Here are 9 crystals that contain platinum, and for each one we've got the degree of spin polarisation near the Fermi level, density of states near the Fermi level and net spin moment per atom, computed with PBE using Quantum ESPRESSO 7.5. The geometries come from an earlier relaxation with PBEsol.

| crystal | structure | degree of spin polarisation (%) | DOS within 0.2 eV of the Fermi level (states/eV per atom) | net moment per atom (μB) |
|---|---|---|---|---|
| Fe2NiPt2 | I4mm | 38.35 | 0.86 | 1.36 |
| FeAuPt2 | P4/mmm | 65.69 | 0.91 | 1.01 |
| Fe5Pt | P-3m1 | 51.45 | 0.99 | 2.24 |
| Fe3CoNiPt | P4mm | 68.88 | 1.00 | 1.87 |
| CoNiPt | P3m1 | 69.96 | 1.14 | 0.92 |
| FeNi6Pt | P4/mmm | 65.04 | 1.19 | 0.87 |
| MnCoNi5Pt | Pmmm | 39.58 | 1.24 | 1.02 |
| NiPt | R-3m | 66.99 | 1.43 | 0.52 |
| Ni3Pt | R-3m | 77.25 | 1.55 | 0.59 |

Of all the crystals listed, Ni3Pt comes out with the highest density of states near the Fermi level, 1.55 states/eV per atom, while Fe2NiPt2 has the lowest, 0.86 states/eV per atom. Density of states near the Fermi level and net spin moment per atom mostly pull in opposite directions in this table. Fe5Pt and Fe2NiPt2 don't follow the trend. The density of states near the Fermi level of Fe5Pt is 0.99 states/eV per atom, that of Fe2NiPt2 0.86 states/eV per atom, yet Fe5Pt has the larger net spin moment per atom: 2.24 μB against 1.36 μB. The 5 crystals that contain iron have a mean density of states near the Fermi level of 0.99 states/eV per atom, the rest 1.34 states/eV per atom.